Calculated bulk modulus and band gap of crystals that contain selenium

Below are the bulk modulus and band gap of 15 crystals that contain selenium. All values were calculated with PBE in GPAW 26.7.0.

```
crystal                bulk modulus (GPa)  band gap (eV)
RuSe2 (Pa-3)                          140           0.26
Y3Au3Se4S2 (R3)                        41           0.00
LiAgSe (half-Heusler)                  46           0.21
Mg3Se2S (I-4m2)                        49           2.70
Na3PSe4 (P-42_1c)                      20           1.12
SiSeS (I2_12_12_1)                     22           2.49
BeSe (zinc blende)                     75           2.68
LiGaSe2 (R3m)                          32           0.00
ZnCdHgSe3 (P3m1)                       46           0.00
Ge3PbSe4 (Pm-3m)                       55           0.00
BeSe (wurtzite)                        75           3.31
Cd2HgSe3 (Imm2)                        44           0.00
Ge2Se3S (C2)                           16           1.72
Al2GaInSe6 (R3)                        67           0.00
Cr2CdSe4 (spinel)                      66           0.39
```

The lowest bulk modulus in the table belonged to Ge2Se3S (16 GPa), the highest to RuSe2 (140 GPa). No clear relation between band gap and bulk modulus showed up in this table.